### Elemental crystals: calculated volume per atom and density

For 10 elemental crystals, the table shows the volume per atom and density. These were obtained from PBE calculations in VASP.

```
crystal  structure  volume per atom (Å³)  density (g/cm³)
Au        I4_1/amd                 19.70            16.60
Hf            R-3m                 22.56            13.14
Zr          I4/mmm                 23.15             6.54
I           I4/mmm                 43.41             4.85
P            P-6m2                 17.73             2.90
Si          P4/mbm                 17.18             2.71
S            Ia-3d                 20.27             2.63
B           P4_122                  7.47             2.40
B             Cccm                  8.01             2.24
Be           Pm-3m                 10.28             1.46
```

In most cases, a higher density goes with a larger volume per atom. The tendency fails for Au and I. Of the two, Au has the higher density, with 16.60 g/cm³ against 4.85 g/cm³. But the volume per atom of Au is smaller: 19.70 Å³ against 43.41 Å³.

Density is the mean atomic mass divided by the volume per atom. With mass in u and volume in Å³, the quotient is multiplied by 1.6605 to give g/cm³. Of all crystals in the table, I has the largest volume per atom, at 43.41 Å³. The smallest volume per atom belongs to B (P4_122), at 7.47 Å³.